### Computed outward shift of the neighbours, maximum gap near the Fermi level and defect formation energy for a set of point defects in crystals that contain gallium

The following table lists 10 point defects in crystals that contain gallium together with their outward shift of the neighbours, maximum gap near the Fermi level and defect formation energy, values that were obtained from PBE calculations carried out in VASP.

| crystal | crystal structure | defect | mean outward shift of neighbours (Å) | max. gap near the Fermi level (eV) | defect formation energy (eV) |
|---|---|---|---|---|---|
| Al5GaAs5P | Pm | Ga-on-Al antisite (site 1 of 5), cell of 24 atoms | 0.0 | 1.370 | 0.3 |
| AlGa3InN5 | Cm | Ga vacancy (site 1 of 3), cell of 29 atoms | 0.2 | 0.642 | 6.9 |
| AlGaIn2N4 | Cm | In-on-Ga antisite (site 1 of 2), cell of 32 atoms | 0.2 | 0.534 | 0.9 |
| GaAlN2 | P3m1 | Ga-on-Al antisite (site 2 of 3), cell of 48 atoms | 0.1 | 2.503 | 1.9 |
| Al2GaInO6 | Cm | Al vacancy (6-fold site), cell of 29 atoms | 0.3 | 2.429 | 11.5 |
| AlGa2P3 | P3m1 | Al-on-Ga antisite (site 1 of 2), cell of 54 atoms | 0.0 | 1.640 | -0.4 |
| AlGa2InO6 | Cm | Ga vacancy (site 2 of 2), cell of 29 atoms | 0.1 | 1.721 | 8.9 |
| AlGa3As2P2 | R3m | Ga-on-Al antisite, cell of 32 atoms | 0.0 | 0.911 | 0.3 |
| AlGa3AsP3 | R3m | Al vacancy, cell of 31 atoms | -0.1 | 0.950 | 4.4 |
| Al3GaIn2N6 | P3m1 | Ga-on-In antisite (site 1 of 2), cell of 36 atoms | -0.2 | 0.871 | -1.6 |

Of all the crystals listed, the Al vacancy in Al2GaInO6 shows the highest defect formation energy (11.5 eV), while the lowest defect formation energy belongs to the Ga-on-In antisite in Al3GaIn2N6 (-1.6 eV). There is a general tendency for the outward shift of the neighbours to increase along with the defect formation energy: a higher defect formation energy usually goes together with a larger outward shift of the neighbours. The Ga vacancy in AlGa2InO6 runs against this tendency: its defect formation energy of 8.9 eV is higher than that of the In-on-Ga antisite in AlGaIn2N4 (0.9 eV), yet its outward shift of the neighbours, 0.1 Å, is smaller than the 0.2 Å found for the In-on-Ga antisite in AlGaIn2N4. Likewise, the Al vacancy in AlGa3AsP3 has a higher defect formation energy than the Ga-on-Al antisite in Al5GaAs5P, with 4.4 eV as opposed to 0.3 eV, but its outward shift of the neighbours is smaller: -0.1 Å for the Al vacancy in AlGa3AsP3 and 0.0 Å for the Ga-on-Al antisite in Al5GaAs5P. All defects are treated as neutral, with their energies given for the exchange of atoms with the pure elements.